I calculated the volume per atom, minimum optical phonon frequency and maximum zone-centre phonon frequency without LO shift of 8 crystals of space group I4/mmm with MACE-MPA-0 in MACE, and the table below lists the results.

| crystal | volume per atom (Å³) | min. optical phonon at Γ (cm⁻¹) | max. phonon at Γ, no LO shift (cm⁻¹) |
|---|---|---|---|
| Co2Ni3Si10 | 13.206 | 88 | 359.8 |
| Pb4As2O | 26.462 | −151 | 142.7 |
| Au3Pd | 17.316 | 84 | 152.7 |
| Fe2Co3Pt2 | 12.833 | 58 | 248.3 |
| Nb3Pd4 | 16.645 | 69 | 181.6 |
| AlPt2 | 14.880 | 54 | 276.0 |
| PtRu2 | 14.572 | 103 | 214.8 |
| Fe2NiPt | 12.806 | 143 | 223.6 |

- Crystals with a higher maximum zone-centre phonon frequency without LO shift mostly have a smaller volume per atom, though not without exceptions.
- Co2Ni3Si10 does not fit this: its maximum zone-centre phonon frequency without LO shift is higher than that of Fe2NiPt (359.8 cm⁻¹ against 223.6 cm⁻¹), yet its volume per atom is larger (13.206 Å³ against 12.806 Å³).
- Of all entries, Pb4As2O comes out with the largest volume per atom (26.462 Å³), while Fe2NiPt has the smallest (12.806 Å³).
- Mean volume per atom: 13.773 Å³ over the 4 crystals that contain platinum, 18.407 Å³ over the rest.

A negative value in this table of phonon frequencies stands for an imaginary frequency. I take that to mean the structure is not stable in this form.